We calculated the effective hole mass, band gap, effective electron mass and volume per atom of 15 crystals of space group I-4 with r2SCAN in VASP 6.6.1. The table gives the values.

\begin{tabular}{lrrrr}
\hline
crystal & hole mass (mₑ) & band gap (eV) & electron mass (mₑ) & volume per atom (Å³) \\
\hline
Cd2SiGeAs4 & 0.1 & 0.6 & 0.05 & 24.648 \\
MgCdGe2As4 & 0.1 & 0.7 & 0.06 & 24.947 \\
Cd4HgTe5 & 0.2 & 0.8 & 0.07 & 35.316 \\
GaInHgTe4 & 0.2 & 0.8 & 0.10 & 34.133 \\
ZnSnPbSe4 & 1.3 & 0.9 & 0.54 & 31.479 \\
AlCdAgHgTe4 & 0.3 & 0.9 & 0.09 & 32.987 \\
In2HgTe4 & 0.2 & 0.9 & 0.10 & 36.280 \\
In2HgS4 & 0.4 & 1.6 & 0.19 & 26.199 \\
Mg4HgTe5 & 0.4 & 2.2 & 0.22 & 34.052 \\
InAsS4 & 1.0 & 2.3 & 0.88 & 26.330 \\
LiSiBS4 & 0.6 & 3.5 & 0.47 & 18.284 \\
Zn2AlPN4 & 1.2 & 3.5 & 0.35 & 10.356 \\
Zr2HfTiO8 & 1.7 & 3.9 & 2.75 & 10.992 \\
LaScTa2O8 & 1.8 & 4.3 & 3.08 & 12.510 \\
BaMgZrHfO6 & 1.3 & 4.5 & 1.13 & 13.159 \\
\hline
\end{tabular}

BaMgZrHfO6 gave the largest band gap of all the crystals listed (4.5 eV), and Cd2SiGeAs4 gave the smallest band gap (0.6 eV). Crystals with a larger effective electron mass mostly had a larger band gap as well. Against this tendency, ZnSnPbSe4 had a larger effective electron mass than Mg4HgTe5 (0.54 mₑ against 0.22 mₑ) but a band gap that was smaller (0.9 eV against 2.2 eV). Among the crystals in the table, 3 contain oxygen. Their mean band gap came to 4.2 eV, while the remaining crystals averaged 1.6 eV.